Here are the Fermi velocity and density of states near the Fermi level of 13 crystals that contain phosphorus, as obtained from PBEsol calculations with GPAW 26.7.0.

```
crystal              mean Fermi velocity (×10⁵ m/s)  DOS within 0.2 eV of the Fermi level (states/eV per atom)
FeP (NiAs type)                                 3.1                                                       0.89
Mn2AsP (P-6m2)                                  3.1                                                       0.80
CdSiSbP (R3m)                                   3.8                                                       0.57
Co2P (antifluorite)                             4.7                                                       0.56
CrP (WC type)                                   3.8                                                       0.55
LuScPCl (R3m)                                   4.4                                                       0.41
GaBiSbP (Pmm2)                                  5.3                                                       0.38
BP (rock salt)                                 11.0                                                       0.37
InP (NiAs type)                                 6.8                                                       0.36
AlSbAsP (Pmm2)                                  6.4                                                       0.24
SrPBr (I4mm)                                    2.6                                                       0.19
CdSnP2 (P3m1)                                   3.0                                                       0.17
AlBPN (Pmm2)                                    8.4                                                       0.17
```

I could not find a consistent link between the density of states near the Fermi level and the Fermi velocity in these data.

These results do not establish that all the crystals can be made, and some of them have only been described on paper.